Films that contain oxygen and their calculated surface energy and mean nearest-neighbour distance

The surface energy and mean nearest-neighbour distance of 17 films that contain oxygen, calculated at the MACE-MPA-0 level with MACE, are listed in the table.

| crystal | crystal structure | film | surface energy (J/m²) | mean nearest-neighbour distance (Å) |
|---|---|---|---|---|
| BeO(10-10) | wurtzite | 18.7 Å | 1.415 | 1.6277 |
| CaO(110) | rock salt | 5.1 Å | 1.555 | 2.3463 |
| CuScO2(11-20) | P6_3/mmc | 4.8 Å | 1.119 | 1.8863 |
| MgSiO3(100) | C2/m | 20.7 Å | 0.858 | 1.7857 |
| Sr2TiSnO6(100) | I4/m | 8.5 Å | 1.010 | 2.0588 |
| HfCdAs2O8(100) | I-4m2 | 10.3 Å | 0.352 | 1.8094 |
| Y2HfSiO7(010) | Cm | 13.8 Å | 1.179 | 1.8650 |
| NaScSi2O6(001) | C2/c | 5.1 Å | 1.293 | 1.7279 |
| Ba2CuO3(100) | Immm | 9.4 Å | 1.108 | 2.1742 |
| ZrHfO4(010) | Pc | 5.0 Å | 1.301 | 2.0249 |
| Ti2N2O(010) | Cc | 10.2 Å | 1.300 | 1.8918 |
| BaSr2O3(10-10) | P-3m1 | 12.8 Å | 1.166 | 2.4643 |
| TaNO(010) | P2_1/c | 5.0 Å | 2.638 | 1.9095 |
| GaInO3(100) | C2/m | 6.4 Å | 0.379 | 1.9371 |
| LaScO3(001) | Pnma | 11.4 Å | 1.103 | 2.1319 |
| SrZrO3(100) | Pnma | 5.9 Å | 0.934 | 2.1038 |
| LaLuO3(100) | Pnma | 12.0 Å | 1.068 | 2.2043 |

No clear relation between mean nearest-neighbour distance and surface energy is apparent in this set. CuScO2(11-20) and TaNO(010) have nearly the same mean nearest-neighbour distance (1.8863 Å and 1.9095 Å) but clearly different surface energies (1.119 J/m² and 2.638 J/m²).